**Minimum direct gaps of crystals that contain magnesium: calculated values**

This exercise uses calculated data for 7 crystals that contain magnesium. The table gives minimum direct gaps, obtained with RPBE in SIESTA 5.4.2. The crystal structures were relaxed beforehand with PBEsol. The mean atomic masses require no calculation. They are taken from the formulas.

<table>
<tr><th>crystal</th><th>structure</th><th>minimum direct gap (eV)</th><th>mean atomic mass (u)</th></tr>
<tr><td>Sr2MgB2O6</td><td>C2/m</td><td>4.97</td><td>29</td></tr>
<tr><td>MgS</td><td>P6_3mc</td><td>3.72</td><td>28</td></tr>
<tr><td>Mg2HfTiO6</td><td>I4mm</td><td>3.10</td><td>37</td></tr>
<tr><td>MgTa2O6</td><td>P4_2/mnm</td><td>2.95</td><td>54</td></tr>
<tr><td>MgHfS3</td><td>P4mm</td><td>1.35</td><td>60</td></tr>
<tr><td>MgZn4Cd3O8</td><td>Cm</td><td>0.75</td><td>47</td></tr>
<tr><td>MgCd3O4</td><td>P3m1</td><td>0.32</td><td>53</td></tr>
</table>

For Sr2MgB2O6 the minimum direct gap is 4.97 eV, the largest value in the table. For MgCd3O4 it is 0.32 eV, the smallest value. Next we compare the mean atomic mass with the minimum direct gap. Crystals with a higher mean atomic mass mostly have a smaller minimum direct gap. An exception to the trend: MgTa2O6 has a higher mean atomic mass than MgZn4Cd3O8 (54 u against 47 u), but a larger minimum direct gap (2.95 eV against 0.75 eV). Next, compare MgHfS3 with MgCd3O4. This comparison also goes against the tendency. The mean atomic mass is 60 u for MgHfS3 and 53 u for MgCd3O4, so the mean atomic mass of MgHfS3 is higher. The minimum direct gap is 1.35 eV for MgHfS3 and 0.32 eV for MgCd3O4. Thus the minimum direct gap of MgHfS3 is larger than that of MgCd3O4. The mean atomic mass hardly separates MgTa2O6 from MgCd3O4: 54 u against 53 u. The minimum direct gap separates them clearly: 2.95 eV against 0.32 eV.